## Crystals that contain cadmium compared by shear modulus and volume per atom

Below are calculated values of shear modulus and volume per atom for 9 crystals that contain cadmium. The calculations used Stillinger-Weber in LAMMPS 22 Jul 2025. Mean atomic masses are taken from the formulas.

\begin{tabular}{lrrrr}
\hline
crystal & structure & shear modulus (GPa) & volume per atom (Å³) & mean atomic mass (u) \\
\hline
Cd3Hg3Te5Se & P3m1 & 18 & 32.763 & 138.0 \\
Cd3HgTe4 & P-43m & 18 & 33.910 & 131.0 \\
ZnCd2HgTe4 & Pm & 19 & 32.423 & 125.1 \\
Cd4Hg2Te4SeS & C2 & 21 & 31.265 & 122.7 \\
Cd3HgTe3S & R3m & 21 & 31.472 & 119.1 \\
Cd2HgTe2S & P3m1 & 21 & 30.661 & 118.8 \\
Zn5CdTe5Se & P3m1 & 22 & 28.215 & 96.4 \\
Zn5Cd2Se7 & R3m & 30 & 24.084 & 78.9 \\
Cd7Se2S5 & R3m & 38 & 25.625 & 78.9 \\
\hline
\end{tabular}

The 6 crystals that contain mercury have a mean shear modulus of 20 GPa. The others have a mean of 30 GPa. The mean atomic mass tends to fall as the shear modulus rises. Some crystals do not follow this.